Calculated values of elastic constant C11 and transverse speed of sound, crystals that contain tellurium

The following 21 crystals that contain tellurium were calculated with PET-OMAD-S in UPET. The table gives their elastic constant C11 and transverse speed of sound. The mean atomic mass is not a calculated result but follows directly from the formula.

| crystal | mean atomic mass (u) | C11 (GPa) | transverse speed of sound (km/s) |
|---|---|---|---|
| MgCd3TeSe3 (P3m1) | 91 | 65.53 | 1.63 |
| Zn4Te2SeS (R3m) | 78 | 95.32 | 2.23 |
| AlCuTe2 (I-42d) | 86 | 73.34 | 2.00 |
| Zn2Cd2Te3Se (R3m) | 102 | 73.39 | 1.75 |
| Ga2CdTe4 (I-4) | 109 | 42.25 | 1.75 |
| ZnHgTeSe (R3m) | 118 | 67.23 | 1.51 |
| NaLiSc2Te4 (P4/mmm) | 79 | 103.51 | 2.35 |
| Zn4TeSeS2 (I-42m) | 67 | 88.55 | 2.41 |
| Pb4TeSeS2 (R3m) | 137 | 79.45 | 1.73 |
| Zn3Be2Te3Se2 (R3m) | 75 | 97.18 | 2.31 |
| Zn4TeSe2S (P3m1) | 72 | 97.38 | 2.24 |
| TaCu3Te4 (P-43m) | 110 | 57.12 | 1.61 |
| BaTe (rock salt) | 132 | 72.89 | 1.73 |
| MgZn3Te2S2 (P3m1) | 67 | 87.34 | 2.23 |
| MgCdTe2 (P-4m2) | 98 | 56.33 | 1.52 |
| Zn2HgTe2Se (P3m1) | 111 | 79.28 | 1.72 |
| In2HgTe4 (I-42m) | 134 | 39.48 | 1.47 |
| Al2TeS2 (I4_1md) | 49 | 74.25 | 2.54 |
| MgCd2Te2S (I-4m2) | 89 | 67.73 | 1.60 |
| Ge2TeS (R-3m) | 76 | 112.80 | 2.70 |
| MgHg2Te3 (I-4m2) | 135 | 53.07 | 1.12 |

As a rule, the transverse speed of sound rises as the elastic constant C11 rises, although individual crystals deviate. One exception is MgCd2Te2S compared with Ga2CdTe4. Its elastic constant C11 of 67.73 GPa exceeds the 42.25 GPa of Ga2CdTe4, while its transverse speed of sound of 1.60 km/s is lower than the 1.75 km/s of Ga2CdTe4. Likewise, Zn4Te2SeS has a higher elastic constant C11 than Al2TeS2 (95.32 GPa and 74.25 GPa), while its transverse speed of sound of 2.23 km/s is lower than the 2.54 km/s found for Al2TeS2. The 4 crystals that contain mercury have a mean transverse speed of sound of 1.46 km/s, against 2.02 km/s for the others. The elastic constant C11 is almost equal for Zn2Cd2Te3Se and Al2TeS2, at 73.39 GPa and 74.25 GPa. Their transverse speed of sound differs clearly, with 1.75 km/s against 2.54 km/s. At 2.70 km/s, the transverse speed of sound of Ge2TeS is the highest in the set. The transverse speed of sound of MgHg2Te3, 1.12 km/s, is the lowest.